LDA calculations in GPAW with local orbitals give the density of states near the Fermi level and work function shown below for 8 single layers. Prior to these runs, each structure was relaxed with rev-vdW-DF2.

| crystal | DOS within 0.2 eV of the Fermi level (states/eV per atom) | work function (eV) |
|---|---|---|
| FeCuCl4 | 0.572 | 6.20 |
| FeCl2 | 0.930 | 5.34 |
| HfVTe2S2 | 0.677 | 5.22 |
| ReMoSe4 | 0.432 | 4.57 |
| PtTe | 0.601 | 4.80 |
| TaSnSe4 | 0.460 | 5.58 |
| CoTe2 | 0.729 | 5.09 |
| Cd2TeSe | 0.208 | 5.29 |

Here the density of states near the Fermi level and the work function are not clearly related. Of all entries, FeCl2 has the highest density of states near the Fermi level, at 0.930 states/eV per atom, and Cd2TeSe the lowest, at 0.208 states/eV per atom.